The table lists the mean nearest-neighbour distance and surface energy of 16 films with (100) faces that contain oxygen, calculated with PET-OMAD-S in UPET 0.3.1.

| crystal | crystal structure | film | mean nearest-neighbour distance (Å) | surface energy (J/m²) |
|---|---|---|---|---|
| Y2O3(100) | C2/m | 18.2 Å | 2.2132 | 1.2 |
| RuWO4(100) | Cmmm | 10.1 Å | 1.9165 | 1.6 |
| SrCaO4(100) | I422 | 4.9 Å | 1.7951 | 1.0 |
| TaVO5(100) | Pmn2_1 | 3.8 Å | 1.7635 | 0.5 |
| HfSiO4(100) | P-42_1m | 9.0 Å | 1.7372 | 0.6 |
| TaNbO5(100) | Pmn2_1 | 9.6 Å | 1.8811 | 0.8 |
| WO3(100) | P4/ncc | 10.7 Å | 1.7924 | 0.9 |
| Mg5ZnO6(100) | C2/m | 19.0 Å | 2.1018 | 0.9 |
| MgZn2O3(100) | C2 | 9.7 Å | 1.9254 | 1.2 |
| ZnO(100) | P4_2/mnm | 5.6 Å | 1.8638 | 0.6 |
| NbWO4(100) | Cmmm | 10.6 Å | 1.9579 | 1.7 |
| CdSO4(100) | Pmn2_1 | 13.0 Å | 1.6099 | 0.4 |
| NbAlO4(100) | C2/m | 17.4 Å | 1.8620 | 1.5 |
| Ag2GeO3(100) | Pmmn | 7.6 Å | 1.8844 | 0.7 |
| HfWO4(100) | P-1 | 10.0 Å | 1.9994 | 1.8 |
| SnSiO4(100) | P-42_1m | 8.9 Å | 1.7981 | 1.1 |

The lowest surface energy, 0.4 J/m², belongs to CdSO4(100), and the highest, 1.8 J/m², to HfWO4(100). Ordered by mean nearest-neighbour distance, the crystals fall roughly into the same order of surface energy. One departure from this trend concerns Mg5ZnO6(100) and NbAlO4(100). Although the mean nearest-neighbour distance of Mg5ZnO6(100) is larger (2.1018 Å versus 1.8620 Å), its surface energy is lower (0.9 J/m² versus 1.5 J/m²). A further exception is ZnO(100), which has a larger mean nearest-neighbour distance than WO3(100) (1.8638 Å against 1.7924 Å) but a lower surface energy (0.6 J/m² against 0.9 J/m²). The mean nearest-neighbour distance is 1.8620 Å for NbAlO4(100) and 1.8844 Å for Ag2GeO3(100), nearly equal, whereas the surface energy is clearly different at 1.5 J/m² and 0.7 J/m² respectively.